A comparison of minimum direct gaps across crystals that contain gallium

The following table lists 10 crystals that contain gallium together with their minimum direct gaps, values that were obtained from r2SCAN calculations carried out in VASP. Structural relaxation had been performed earlier with PBEsol, and the resulting crystal structures were used as they were. The column of mean atomic masses stands apart from the rest, as these values follow from the formula rather than from the calculations.

| crystal | structure | minimum direct gap (eV) | mean atomic mass (u) |
|---|---|---|---|
| GaSb | wurtzite | 0.420 | 96 |
| Al2Ga2SbAs3 | Fmm2 | 1.121 | 67 |
| GaIn2P3 | P3m1 | 0.987 | 65 |
| Ga2InBiO6 | P-3m1 | 2.212 | 56 |
| GaInCu2O4 | P2/m | 0.953 | 47 |
| YAlGa2N4 | P-42m | 2.665 | 39 |
| AlGa2N3 | P3m1 | 2.909 | 35 |
| AlGaO3 | Pmn2_1 | 3.114 | 29 |
| Sc2AlGaO6 | R3 | 5.134 | 28 |
| GaPO4 | P3_121 | 5.411 | 27 |

Of all the crystals listed, GaPO4 shows the largest minimum direct gap (5.411 eV), while the smallest minimum direct gap belongs to GaSb (0.420 eV). Broadly speaking, the mean atomic mass falls as the minimum direct gap rises in this set, so that crystals with a larger minimum direct gap mostly show a lower mean atomic mass.

An exception can be seen in Al2Ga2SbAs3 compared with GaInCu2O4, since Al2Ga2SbAs3 has a larger minimum direct gap (1.121 eV as opposed to 0.953 eV) but a higher mean atomic mass (67 u as opposed to 47 u). For the 5 crystals that contain oxygen, the minimum direct gap averages 3.365 eV, whereas for the remaining crystals it averages 1.620 eV.